## Calculated work function and density of states near the Fermi level for films with (001) faces

For 12 films with (001) faces, the work function and density of states near the Fermi level were calculated with LDA using SIESTA 5.4.2, and the results are collected in the table below. Structural relaxation was carried out separately, with r2SCAN, before the present calculations were run.

| crystal | crystal structure | film | work function (eV) | DOS within 0.2 eV of the Fermi level (states/eV per atom) |
|---|---|---|---|---|
| CaRu4Sn6(001) | I-42m | 14.7 Å | 4.621 | 0.7 |
| IrW(001) | Pmma | 14.4 Å | 5.110 | 0.8 |
| NiSi(001) | P2_13 | 11.2 Å | 4.799 | 0.3 |
| Ni4Pd(001) | C2/m | 10.6 Å | 4.443 | 1.9 |
| TiNbN2(001) | I4_1/amd | 4.3 Å | 3.137 | 0.7 |
| CrMoSi2(001) | P2_1 | 4.7 Å | 4.206 | 0.8 |
| Ni2SiGe(001) | P2_1/m | 5.7 Å | 4.477 | 0.5 |
| Ti2AlO5(001) | Cmcm | 14.5 Å | 3.244 | 0.6 |
| Hf3CN2(001) | Immm | 19.3 Å | 2.748 | 0.3 |
| NiSbS(001) | P2_13 | 11.7 Å | 4.867 | 0.5 |
| RuAs(001) | Pnma | 9.5 Å | 5.092 | 0.8 |
| Ni3Sn4(001) | C2/m | 5.0 Å | 4.439 | 0.7 |

- The work function ranges from 2.748 eV for Hf3CN2(001) up to 5.110 eV for IrW(001).
- Within this set, knowing the work function of a crystal says little about its density of states near the Fermi level.
- A near match in work function, 4.443 eV for Ni4Pd(001) and 4.477 eV for Ni2SiGe(001), does not carry over to the density of states near the Fermi level, which is 1.9 states/eV per atom and 0.5 states/eV per atom respectively.